**Computed formation energy, volume per atom and density of states near the Fermi level of crystals that contain tungsten**

The following 8 crystals that contain tungsten were calculated with r2SCAN. The program was VASP 6.6.1. The table shows their formation energy, volume per atom and density of states near the Fermi level.

```
crystal    structure  formation energy (eV/atom)  volume per atom (Å³)  DOS within 0.2 eV of the Fermi level (states/eV per atom)
AlW             Cmme                      0.0853                15.641                                                       0.56
VWGe4           C2/m                      0.0041                14.765                                                       0.36
NbW2Mo3         C2/m                     -0.0550                16.106                                                       0.43
TiWSi2Ge2       P4mm                     -0.1764                14.554                                                       0.32
TaW2MoP4        Amm2                     -0.6377                14.774                                                       0.36
Ta2W2CN3        Imm2                     -0.7477                10.602                                                       0.25
Zr3WN4         Pm-3m                     -1.4336                11.547                                                       0.47
WO2         P4_2/mnm                     -2.0173                11.085                                                       0.25
```

A trend is visible. Crystals with a larger volume per atom mostly show a higher density of states near the Fermi level. Compare TaW2MoP4 and Zr3WN4. The volume per atom of TaW2MoP4 is larger, at 14.774 Å³ against 11.547 Å³. Yet its density of states near the Fermi level is lower: 0.36 states/eV per atom against 0.47 states/eV per atom.